**Films that contain indium compared by ionisation energy, minimum direct gap and electron affinity**

Each row of the table belongs to one of 11 films that contain indium and shows its ionisation energy, minimum direct gap and electron affinity, as VASP calculates them with HSE03. We use crystal structures that PBEsol relaxed beforehand.

| crystal | crystal structure | film | ionisation energy (eV) | minimum direct gap (eV) | electron affinity (eV) |
|---|---|---|---|---|---|
| AlGaInP3(11-20) | P3m1 | 4.0 Å | 5.996 | 2.70 | 3.5 |
| GaInSe2(100) | Pmn2_1 | 4.0 Å | 5.768 | 1.63 | 4.3 |
| InP(110) | – | 8 Å, P at the surface | 5.541 | 1.87 | 3.7 |
| GaIn2AsP2(11-20) | P3m1 | 8.2 Å | 5.435 | 1.82 | 3.8 |
| In3As2N(100) | Imm2 | 6.0 Å | 5.381 | 1.26 | 4.2 |
| In2AsP(110) | – | 9 Å, P at the surface | 5.377 | 1.42 | 4.0 |
| In3SbAs2(11-20) | P3m1 | 4.4 Å | 5.267 | 2.03 | 3.5 |
| In3SbAsP(11-20) | P3m1 | 8.7 Å | 5.144 | 1.38 | 3.8 |
| In2CS(11-20) | P3m1 | 5.7 Å | 4.976 | 0.71 | 4.3 |
| In3Sb2P(010) | Imm2 | 13.4 Å | 4.822 | 0.90 | 3.9 |
| In2SbP(110) | – | 8 Å, Sb at the surface | 4.511 | 1.09 | 3.6 |

In most cases, a crystal with a larger minimum direct gap also shows a higher ionisation energy. The tendency does not hold for In3SbAs2(11-20) and GaInSe2(100). Although In3SbAs2(11-20) has a larger minimum direct gap (2.03 eV against 1.63 eV), its ionisation energy is lower than that of GaInSe2(100) (5.267 eV against 5.768 eV).